The table below gives the distance to the site's neighbours and substitution energy of 10 antimony-doped crystals. All values were calculated with PBE+D3(BJ) in VASP.

```
crystal,crystal structure,defect,mean distance to neighbours (Å),substitution energy (eV)
TaSn2Se6,P-3m1,"Sb-doped, cell of 36 atoms",2.7386,0.742
Sn3Se4S2,P3m1,"Sb-doped, cell of 36 atoms",2.7554,0.695
Pt3SnSe2S6,P3m1,"Sb-doped, cell of 36 atoms",2.5998,0.476
Sn4SeS7,Pm,"Sb-doped, cell of 24 atoms",2.6570,0.958
MoSnS4,P-6m2,"Sb-doped, cell of 24 atoms",2.5873,0.833
TiPtTe3S,Pm,"Sb-doped, cell of 24 atoms",2.7535,0.205
W3MoSe5S3,P3m1,"Sb-doped, cell of 36 atoms",2.7534,2.116
TiMoTe2Se2,P-6m2,"Sb-doped, −0.8% biaxial strain in the (0001) plane, cell of 24 atoms",2.7394,1.460
GaInTeSe,P3m1,"Sb-doped, cell of 32 atoms",2.6323,1.063
HfS2,CdI2 type,"Sb-doped, +3% biaxial strain in the (0001) plane, cell of 27 atoms",2.6367,4.484
```

The largest distance to the site's neighbours in the table belongs to Sb-doped Sn3Se4S2, at 2.7554 Å. The smallest belongs to Sb-doped MoSnS4, at 2.5873 Å. For this set of crystals, the substitution energy and the distance to the site's neighbours appear to vary independently of each other.

The defects are neutral, and their energies are for atoms exchanged with the pure elements.